**Single layers compared by mean nearest-neighbour distance, energy above the bulk and minimum direct gap**

Here we compare 8 single layers. For each one the table gives the mean nearest-neighbour distance, energy above the bulk and minimum direct gap. The values come from PBE+D3(BJ) calculations in CP2K.

| crystal | mean nearest-neighbour distance (Å) | energy above the bulk (J/m²) | minimum direct gap (eV) |
|---|---|---|---|
| Sb4Te4SeS | 2.9148 | 0.51 | 0.9 |
| Sn2SeS3 | 2.6292 | 0.39 | 1.1 |
| Sb2Te2S | 2.9191 | 0.67 | 0.9 |
| Bi2S3 | 2.7947 | 0.41 | 1.5 |
| AsI3 | 2.8838 | 0.20 | 2.2 |
| Bi2Sb2Te3Se3 | 2.9520 | 0.54 | 1.0 |
| ZnAl2P2I2 | 2.4152 | 0.36 | 2.0 |
| BiTeCl | 2.9857 | 0.35 | 1.9 |

The 3 crystals that contain antimony have a mean minimum direct gap of 0.9 eV. The others have a mean of 1.7 eV. The minimum direct gap and the energy above the bulk tend to move in opposite directions. A larger minimum direct gap usually goes with a lower energy above the bulk. An exception is Bi2S3 against Sn2SeS3: Bi2S3 has the larger minimum direct gap of the two (1.5 eV against 1.1 eV), yet its energy above the bulk of 0.41 J/m² is higher than that of Sn2SeS3 (0.39 J/m²).